### Data set on crystals that contain gallium: Fermi velocity and density of states near the Fermi level

This section reports the Fermi velocity and density of states near the Fermi level of 11 crystals that contain gallium. The values were calculated with VASP, using LAK. All structures were relaxed beforehand with PBEsol, and these geometries were kept for the present calculations.

| crystal | mean Fermi velocity (×10⁵ m/s) | DOS within 0.2 eV of the Fermi level (states/eV per atom) |
|---|---|---|
| GaIn (C2/m) | 14.5 | 0.370 |
| GaSb (R-3m) | 14.0 | 0.470 |
| GaIn2 (I4/mmm) | 12.3 | 0.366 |
| GaAlSb2 (R-3m) | 9.6 | 0.484 |
| LiGa2Ir (Heusler) | 9.0 | 0.342 |
| AlGaNiPd (P4mm) | 8.4 | 0.345 |
| GaAlAs2 (R-3m) | 7.2 | 0.464 |
| ScGa3 (Cu3Au type) | 7.2 | 0.378 |
| AlGaCoPd (P4mm) | 7.1 | 0.297 |
| TiGa3 (I4/mmm) | 6.3 | 0.314 |
| MnGa (P4/mmm) | 5.3 | 0.508 |

No tendency linking the Fermi velocity to the density of states near the Fermi level could be identified from these data. The Fermi velocities range from 5.3 ×10⁵ m/s for MnGa to 14.5 ×10⁵ m/s for GaIn. For GaAlAs2 and AlGaCoPd, the Fermi velocities agree closely (7.2 ×10⁵ m/s and 7.1 ×10⁵ m/s), while the density of states near the Fermi level is 0.464 states/eV per atom for the first and 0.297 states/eV per atom for the second.